### Point defects in crystals that contain cobalt: density of states near the Fermi level and maximum atomic spin moment

I calculated the density of states near the Fermi level and maximum atomic spin moment of 15 point defects in crystals that contain cobalt with PBEsol, using VASP, and put the results in the table below. The structures were relaxed beforehand with PBE, not with the method used for these values.

| crystal | crystal structure | defect | DOS within 0.4 eV of the Fermi level (states/eV per atom) | max. spin moment of an atom (μB) |
|---|---|---|---|---|
| Al2CoRu | Heusler | Mo-doped, cell of 32 atoms | 0.53 | 1.017 |
| Mn3Co3Pt2 | P4mm | 25% Au | 1.08 | 3.541 |
| CoIrRu2 | P3m1 | 16.7% Au | 1.12 | 1.734 |
| AlCo2Ni | I4/mmm | 20% Cd | 1.19 | 1.414 |
| TiAlCoPt | Pmmm | 25% Sc | 0.71 | 0.790 |
| Al3FeCo4 | Im-3m | Co vacancy, cell of 31 atoms | 0.57 | 2.651 |
| Mn2CoCuSb2 | R3m | Mn vacancy (4-fold site), cell of 23 atoms | 0.45 | 3.631 |
| Fe3Co5Pt2 | P4/mmm | 16.7% Ga | 0.92 | 2.750 |
| MnGaCo2 | Heusler | Ga-on-Co antisite, cell of 32 atoms | 0.63 | 2.773 |
| CoRh | WC type | 12.5% Pd | 1.25 | 1.973 |
| Fe6Co5Ni | Pmmm | 20% Zn | 0.97 | 2.751 |
| Fe3Co2Ni | P4/mmm | 25% Pt | 0.93 | 2.750 |
| Fe2CoPd | P4/mmm | 25% Cu | 0.84 | 2.828 |
| Fe2Co3Ni3 | Pmmm | 16.7% Mn | 1.01 | 2.954 |
| CoNiSi4 | R-3m | Co-on-Si antisite (next to 4 Ni), cell of 48 atoms | 0.32 | 1.163 |

- I get the largest maximum atomic spin moment for the Mn vacancy in Mn2CoCuSb2, 3.631 μB, and the smallest maximum atomic spin moment for TiAlCoPt with 25% Sc, 0.790 μB.
- As far as I can tell, the density of states near the Fermi level doesn't follow the maximum atomic spin moment here, in either direction.
- The 3 crystals that contain manganese have a mean maximum atomic spin moment of 3.315 μB, the others one of 2.065 μB.